## Calculated maximum gap near the Fermi level and change in volume per atom for cadmium-doped crystals

All 9 cadmium-doped crystals in the table were run through VASP 6.6.1 with r2SCAN+D3(BJ) to obtain their maximum gap near the Fermi level and change in volume per atom.

| crystal | crystal structure | defect | max. gap near the Fermi level (eV) | change in volume (%) |
|---|---|---|---|---|
| BiSb3Te5Se | R3m | Cd-doped, cell of 30 atoms | 0.432 | -1.4 |
| Sb2Te3 | R-3m | Cd-doped, cell of 35 atoms | 0.567 | -1.3 |
| InSe | R3m | Cd-doped, cell of 28 atoms | 0.616 | -1.0 |
| BiSbTe2Se | Cm | Cd-doped, cell of 30 atoms | 0.715 | -1.5 |
| Ga2In2Te3S | P3m1 | Cd-doped, cell of 32 atoms | 0.798 | -1.5 |
| Na3Sb | P6_3/mmc | Cd-doped, cell of 24 atoms | 0.843 | 0.1 |
| Al4Se3S | P3m1 | Cd-doped, cell of 32 atoms | 1.086 | 0.4 |
| ScAlSe3 | P3m1 | Cd-doped, cell of 35 atoms | 1.805 | 1.5 |
| SbBr3 | R-3 | Cd-doped, cell of 32 atoms | 2.624 | -5.2 |

Knowing the change in volume per atom of a crystal here says little about its maximum gap near the Fermi level.